Listed below are the density and volume per atom of 9 crystals of space group Cm that contain phosphorus, as calculated in VASP 6.6.1 with PBE. Unlike the other columns, the mean atomic mass is not calculated but is determined by the formula alone.

```
crystal,mean atomic mass (u),density (g/cm³),volume per atom (Å³)
InB7As3P5,36,4.2,14.099
Ta3Nb3As2P4,91,9.2,16.492
Mn2PI,67,5.4,20.450
GaAlP2,40,3.2,20.864
Al8As5P3,43,3.2,22.492
Al3GaAs3P,51,3.7,22.877
AlInP2,51,3.6,23.401
Ga7Sb3P4,70,4.8,24.390
Ti2Tl2AsPSe10,88,4.8,30.559
```

Crystals with a higher density tend to have a higher mean atomic mass as well, although the relation is not strict. The tendency does not hold for InB7As3P5 and Al8As5P3. The density is 4.2 g/cm³ for InB7As3P5 and 3.2 g/cm³ for Al8As5P3, but the mean atomic mass of InB7As3P5, 36 u, is lower than the 43 u of Al8As5P3. Since density is the mean atomic mass divided by the volume per atom, heavier atoms can be offset by a larger volume. This is the case for Al8As5P3, whose volume per atom of 22.492 Å³ exceeds the 14.099 Å³ of InB7As3P5, so that Al8As5P3 is the less dense crystal. A mean density of 3.4 g/cm³ is found for the 4 crystals that contain aluminium, compared with 5.7 g/cm³ for the rest of the table.

With PBE, the volumes usually come out slightly too large, and the densities correspondingly slightly too low.